The table below lists the formation energy and mean nearest-neighbour distance of 18 crystals that contain nitrogen, all calculated with r2SCAN in GPAW.

```
crystal,formation energy (eV/atom),mean nearest-neighbour distance (Å)
TiN (rock salt),-1.923,2.120
ZrHfN2 (P-6m2),-1.890,2.275
Hf2TiCN2 (P-3m1),-1.645,2.229
ZrTi2CN2 (I4/mmm),-1.554,2.120
ZrNb5N6 (Cmmm),-1.260,2.184
Ti4AlInN2 (P-3m1),-1.239,2.291
GaAlN2 (Pmn2_1),-1.108,1.904
TaNbN2 (P-3m1),-1.095,2.222
TiAlCN (P3m1),-0.950,2.005
Hf3Mo3C2N4 (P3m1),-0.734,2.217
GaN (zinc blende),-0.605,1.966
AlGaAsN (P3m1),-0.441,2.101
Al3In3As2N4 (P3m1),-0.370,2.112
Zn3MoN4 (Pmn2_1),-0.367,1.918
SnBN2Cl (I-4m2),-0.330,1.783
Ge3N4 (P6_3/m),-0.145,1.838
GeN2 (Pa-3),0.178,1.637
RuWCN (P6_3mc),0.221,2.048
```

Sort the crystals by formation energy, and their mean nearest-neighbour distances mostly run the other way. The trend does not hold for Al3In3As2N4 and GaAlN2. The formation energy of Al3In3As2N4 (-0.370 eV/atom) exceeds that of GaAlN2 (-1.108 eV/atom), while the mean nearest-neighbour distance of Al3In3As2N4 (2.112 Å) is larger than the 1.904 Å of GaAlN2. Compare Ti4AlInN2 with TiN and the rule fails again. The formation energy is higher for Ti4AlInN2, -1.239 eV/atom rather than -1.923 eV/atom. The mean nearest-neighbour distance, however, is larger for Ti4AlInN2: 2.291 Å, where TiN has 2.120 Å. On average, the formation energy comes to -1.568 eV/atom for the 3 crystals that contain zirconium and to -0.704 eV/atom for the rest. The highest formation energy belongs to RuWCN (0.221 eV/atom) and the lowest to TiN (-1.923 eV/atom).